Table of maximum atomic spin moment, Debye temperature and Poisson's ratio for crystals of four elements

Below are maximum atomic spin moment, Debye temperature and Poisson's ratio for 6 crystals of four elements. All numbers come from PBEsol calculations run in the unnamed plane-wave code.

| crystal | structure | max. spin moment of an atom (μB) | elastic Debye temperature (K) | Poisson's ratio |
|---|---|---|---|---|
| Gd3YSc4O12 | Pm | 6.850 | 528.9 | 0.29 |
| FeCoRuGe | P3m1 | 2.907 | 424.8 | 0.33 |
| Sr4MnPdO6 | C2/m | 2.841 | 443.1 | 0.26 |
| AlIn2Fe3Co6 | Immm | 2.832 | 436.9 | 0.32 |
| KLiMnCl6 | P312 | 2.762 | 198.5 | 0.30 |
| La2CoCuO6 | R-3 | 0.850 | 407.5 | 0.36 |

The maximum atomic spin moment mostly follows the Debye temperature: the higher the one, the larger the other, with some exceptions. Not every pair fits. Sr4MnPdO6 has 443.1 K for the Debye temperature and FeCoRuGe has 424.8 K, but the maximum atomic spin moment of Sr4MnPdO6 (2.841 μB) is smaller than that of FeCoRuGe (2.907 μB). Splitting the table, the 3 crystals that contain cobalt give a mean maximum atomic spin moment of 2.196 μB, and the remaining ones 4.151 μB. Of all entries, Gd3YSc4O12 has the largest maximum atomic spin moment (6.850 μB) and La2CoCuO6 the smallest (0.850 μB).

These calculations say nothing about whether every crystal here can be made. Several may exist only on paper.